Calculated band gaps for crystals that contain zinc

Listed here are 10 crystals that contain zinc with their band gaps. These are calculated values, obtained with PBE0 in VASP 6.6.1, not measurements. All structures were first relaxed with PBE. Only then were the listed properties calculated, with a different method. Unlike the other columns, the mean atomic mass was not calculated but simply taken from the formula.

```
crystal	structure	band gap (eV)	mean atomic mass (u)
MgZnO2	P3m1	3.9	30
LiNbZnO4	P4_322	6.4	33
ZnGeN2	P2_1/c	3.5	42
MgZn2S3	P3m1	4.1	42
Zn5CdS6	P3m1	3.4	53
Zn2SeS	P-4m2	3.3	60
MgZn2Se3	P3m1	3.2	65
MgZn2CdSe4	P-42m	2.9	73
Y2ZnSe4	spinel	1.8	80
MgZn2Te3	P3m1	2.8	90
```

Broadly, the band gap moves against the mean atomic mass: a higher mean atomic mass mostly goes with a smaller band gap. LiNbZnO4 and MgZnO2 show an exception. The mean atomic mass is higher for LiNbZnO4 (33 u, against 30 u for MgZnO2), yet the band gap of LiNbZnO4 is larger: 6.4 eV against 3.9 eV. The band gap falls at every step along MgZn2S3 4.1 eV, MgZn2Se3 3.2 eV, MgZn2Te3 2.8 eV. In this series one element is replaced by the next one down its group, and nothing else changes.